## Calculated effective hole mass and mean nearest-neighbour distance of sheets that contain bromine

The values below are effective hole mass and mean nearest-neighbour distance of 6 sheets that contain bromine, computed with PBE+D3(BJ) as implemented in VASP.

```
crystal            form  hole mass (mₑ)  mean nearest-neighbour distance (Å)
BaIBr      single layer           1.411                                3.303
AgSbBr4        3 layers           1.480                                2.814
GaAgBr4    single layer           0.926                                2.597
WPBr       single layer           0.643                                2.513
ZrBrN          2 layers           0.496                                2.346
ScNbBr2N2  single layer           0.282                                2.260
```

Where the mean nearest-neighbour distance is larger, the effective hole mass is usually larger too. Compare BaIBr and AgSbBr4: the mean nearest-neighbour distance is 3.303 Å for BaIBr and 2.814 Å for AgSbBr4, yet the effective hole mass of BaIBr, 1.411 mₑ, is smaller than that of AgSbBr4, 1.480 mₑ. Of all entries, BaIBr has the largest mean nearest-neighbour distance, 3.303 Å, and ScNbBr2N2 the smallest, 2.260 Å.